For 12 crystals of two elements we have calculated the band gap and effective hole mass with PW91, using FLEUR, and the results are collected in the following table. The crystal structures used here had been relaxed beforehand with PBE. Unlike the other columns, the mean atomic mass is not calculated but simply read off from the formula.

| crystal | mean atomic mass (u) | band gap (eV) | hole mass (mₑ) |
|---|---|---|---|
| ZnTe (wurtzite) | 96 | 1.06 | 0.207 |
| SnC (wurtzite) | 65 | 0.78 | 0.208 |
| Li3Bi (P6_3/mmc) | 57 | 0.46 | 0.234 |
| GaN (wurtzite) | 42 | 1.72 | 0.382 |
| MgTe (wurtzite) | 76 | 2.36 | 0.458 |
| MgO (rock salt) | 20 | 4.49 | 0.858 |
| SrO (rock salt) | 52 | 3.33 | 0.900 |
| MgH2 (rutile) | 9 | 3.75 | 1.001 |
| BaO (rock salt) | 77 | 2.14 | 1.035 |
| CaF2 (fluorite) | 26 | 7.17 | 2.038 |
| MgF2 (rutile) | 21 | 6.86 | 3.141 |
| TiO2 (P4_2/mnm) | 27 | 1.84 | 3.393 |

On the whole, crystals with a larger band gap also tend to have a larger effective hole mass, although the trend is not without exceptions. MgO is one case that doesn't fit. Its band gap of 4.49 eV is larger than the 1.84 eV of TiO2. Its effective hole mass of 0.858 mₑ is smaller than the 3.393 mₑ of TiO2. In the table, TiO2 has the largest effective hole mass and ZnTe the smallest, with values of 3.393 mₑ and 0.207 mₑ respectively.